# Calculated Poisson's ratio, heat capacity at 300 K and Debye temperature for crystals of space group P4/nmm that contain arsenic

Calculations with PET-OMAD-S in UPET provide the Poisson's ratio, heat capacity at 300 K and Debye temperature of 6 crystals of space group P4/nmm that contain arsenic, which are given in the table below.

```
crystal,Poisson's ratio,isobaric heat capacity at 300 K (J/(K·mol of atoms)),elastic Debye temperature (K)
NaMgAs,0.2575,24.7,293
NaZnAs,0.2612,25.0,273
BaZnAsF,0.2658,24.4,265
SrZnAsF,0.2675,24.3,297
CaZnAsF,0.2756,23.7,337
Cu2As,0.3871,24.8,262
```

As the Debye temperature increases, the heat capacity at 300 K mostly decreases. NaMgAs and BaZnAsF form an exception: with Debye temperature values of 293 K and 265 K, the heat capacity at 300 K of NaMgAs (24.7 J/(K·mol of atoms)) is higher than that of BaZnAsF (24.4 J/(K·mol of atoms)). Of the crystals listed, NaZnAs has the highest heat capacity at 300 K, 25.0 J/(K·mol of atoms), and CaZnAsF the lowest, 23.7 J/(K·mol of atoms). The heat capacity at 300 K increases at every step of the series CaZnAsF 23.7 J/(K·mol of atoms), SrZnAsF 24.3 J/(K·mol of atoms), BaZnAsF 24.4 J/(K·mol of atoms), in which one element is replaced by the next one down its group.